For each of 16 films that contain nickel, the table gives the density of states near the Fermi level and surface energy as calculated with PBEsol in VASP 6.6.1.

```
crystal,crystal structure,film,DOS within 0.2 eV of the Fermi level (states/eV per atom),surface energy (J/m²)
CoNiSi4(100),C2/m,12.3 Å,0.26,1.55
NiPdSi(10-10),P-62m,10.6 Å,0.33,2.05
NiAs2(100),Pnnm,11.8 Å,0.34,1.45
NiSiGe(110),half-Heusler,9.8 Å,0.34,1.14
NiSi(110),P2_13,9.5 Å,0.41,1.27
Ni2Si(100),Pnma,9.8 Å,0.48,2.12
ZnGaNi2(110),P4/mmm,10.1 Å,0.56,1.52
Ni6Ge2P(10-10),P-62m,5.3 Å,0.57,1.90
Ni7RuSi4(100),C2/m,10.1 Å,0.61,2.21
Ni2B(101),I4/mcm,8.0 Å,0.62,2.66
La2Ni3(110),Cmce,6.6 Å,0.65,1.25
NiPd2IrGe2(100),P4/nmm,3.7 Å,0.72,1.62
TiNi4W(100),C2/m,11.6 Å,0.91,2.88
Fe5CoNi2(010),Cmm2,5.8 Å,1.02,2.64
NiMo(110),P4/mmm,5.5 Å,1.24,2.99
NiRu(110),P4/mmm,7.3 Å,1.70,2.94
```

As a tendency, a higher density of states near the Fermi level goes with a higher surface energy. For La2Ni3(110) and NiPdSi(10-10) the order is different: La2Ni3(110) has the higher density of states near the Fermi level (0.65 states/eV per atom versus 0.33 states/eV per atom), while its surface energy (1.25 J/m²) is lower than that of NiPdSi(10-10) (2.05 J/m²).

The density of states near the Fermi level of NiRu(110) is the highest in the table, at 1.70 states/eV per atom, and that of CoNiSi4(100) the lowest, at 0.26 states/eV per atom. Crystals that contain silicon (6 in the table) average 0.41 states/eV per atom in density of states near the Fermi level, and the rest 0.83 states/eV per atom.